**Calculated change in volume per atom and distance to the site's neighbours of sulfur-doped crystals**

Below are change in volume per atom and distance to the site's neighbours for 7 sulfur-doped crystals. These are calculated values, obtained with HSE06 in the unnamed plane-wave code.

```
crystal,crystal structure,defect,change in volume (%),mean distance to neighbours (Å)
BaZnSnSb2,Cmc2_1,"S-doped, cell of 30 atoms",-0.8,3.19
Ti2AlC,P6_3/mmc,"S-doped, cell of 32 atoms",2.0,2.25
Cu2ZnSnSe4,I-4,"S-doped, cell of 40 atoms",-0.7,2.37
Ga2In5As5P2,R3m,"S-doped, cell of 42 atoms",0.7,2.61
La2MgHfO6,P2_1/c,"S-doped, cell of 40 atoms",3.1,2.36
CdSe,rock salt,"S-doped, cell of 54 atoms",-0.4,2.78
BaTiO3,Amm2,"S-doped, cell of 40 atoms",4.3,2.33
```

Of all crystals listed, S-doped BaTiO3 has the largest change in volume per atom (4.3 %) and S-doped BaZnSnSb2 the smallest (−0.8 %). Crystals with a larger change in volume per atom mostly have a smaller distance to the site's neighbours. S-doped Ga2In5As5P2 and S-doped Cu2ZnSnSe4 go against this tendency. S-doped Ga2In5As5P2 has the larger change in volume per atom of the two (0.7 % against −0.7 %). Yet its distance to the site's neighbours is larger: 2.61 Å against 2.37 Å.